## Results for films that contain zinc: electron affinity and minimum direct gap

Below are calculated values for 8 films that contain zinc. The table gives the electron affinity and minimum direct gap, computed with HSE06 in the unnamed plane-wave code. These calculations start from structures relaxed with a different method, PBEsol.

| crystal | crystal structure | film | electron affinity (eV) | minimum direct gap (eV) |
|---|---|---|---|---|
| MgZn4Se4S(11-20) | R3m | 4.0 Å | 3.0 | 3.5 |
| MgZnSe2(11-20) | R3m | 10.2 Å | 3.3 | 3.2 |
| ZnHgSeS(11-20) | P3m1 | 4.0 Å | 3.5 | 2.9 |
| Mg2ZnO3(11-20) | P-3m1 | 6.0 Å | 2.8 | 2.8 |
| MgZnO2(010) | C2/m | 7.5 Å | 3.2 | 2.4 |
| Zn4HgTe2Se3(11-20) | R3m | 8.3 Å | 3.5 | 2.2 |
| MgZnBeP2(11-20) | – | 8 Å, Be at the surface | 3.4 | 1.9 |
| K2ZnCdBi2(11-20) | P-6m2 | 4.8 Å | 2.4 | 1.5 |

Of all crystals in the table, MgZn4Se4S(11-20) has the largest minimum direct gap and K2ZnCdBi2(11-20) the smallest. No clear link between the electron affinity and the minimum direct gap appears in these results. Of the crystals in the table, 4 contain selenium. They average 3.0 eV in minimum direct gap. The remaining crystals average 2.1 eV.